Results for band gap and lattice parameter a of crystals of space group Fm-3m

The band gap and lattice parameter a of 19 crystals of space group Fm-3m were calculated with RPBE by means of SIESTA. The values are reported in the table below. No calculation enters the mean atomic mass, which is fixed by the formula of each crystal.

| crystal | band gap (eV) | mean atomic mass (u) | a (Å) |
|---|---|---|---|
| K2NbSbO6 | 1.353 | 38.9 | 8.1432 |
| Rb2PtCl6 | 1.858 | 64.3 | 10.3421 |
| ZrNiF6 | 1.599 | 33.0 | 8.1774 |
| ZrMnF6 | 3.092 | 32.5 | 8.3948 |
| Rb2CdHgF6 | 2.105 | 59.8 | 9.2063 |
| Cs2NaLaCl6 | 4.547 | 64.0 | 11.3192 |
| Ba2TaAlO6 | 3.540 | 57.9 | 8.0931 |
| Ba2NbAlO6 | 2.883 | 49.1 | 8.1002 |
| K2SnBr6 | 1.182 | 75.1 | 10.9759 |
| Cs2LaAgCl6 | 3.563 | 72.5 | 11.2582 |
| Cs2LiLaCl6 | 4.385 | 62.4 | 11.0276 |
| ZrCoF6 | 0.000 | 33.0 | 8.2269 |
| Ba2SnPbO6 | 0.000 | 69.7 | 8.6966 |
| ZrCrF6 | 0.000 | 32.2 | 8.3319 |
| Ba2LaNbO6 | 2.944 | 60.2 | 8.8278 |
| Ba2ZrSnO6 | 3.171 | 58.1 | 8.5033 |
| MgZrF6 | 6.563 | 28.7 | 8.1865 |
| Ba2HfTiO6 | 2.310 | 59.7 | 8.2889 |
| K2CuBiBr6 | 0.741 | 83.0 | 11.1775 |

A tendency is seen for the mean atomic mass to increase with the lattice parameter a: crystals with a larger lattice parameter a mostly show a higher mean atomic mass. An exception is provided by ZrCrF6 and Ba2TaAlO6. The lattice parameter a is larger for ZrCrF6, at 8.3319 Å compared with 8.0931 Å, yet the mean atomic mass of ZrCrF6 is lower, at 32.2 u compared with 57.9 u. The lattice parameter a ranges from 8.0931 Å for Ba2TaAlO6 to 11.3192 Å for Cs2NaLaCl6.